Below are the band gaps for 8 crystals that contain oxygen, calculated with r2SCAN+D3(BJ)-ATM as implemented in the unnamed plane-wave code. These calculations start from structures that had already been relaxed with LDA. The mean atomic mass does not depend on the calculations at all, as it is fixed by the formula.

```
crystal  structure  mean atomic mass (u)  band gap (eV)
HfO2        P3_121                  70.2          4.987
SnO2        P3_121                  50.2          2.070
GeO2        P3_121                  34.9          4.254
TiVO4         Cmmm                  27.1          0.000
TiO2        P3_121                  26.6          3.999
LiGePO5       Pnma                  23.8          4.423
LiTiPO5       Pnma                  20.7          3.804
SiO2        P3_121                  20.0          6.668
```

Comparing the band gap with the mean atomic mass row by row, no consistent pattern shows up.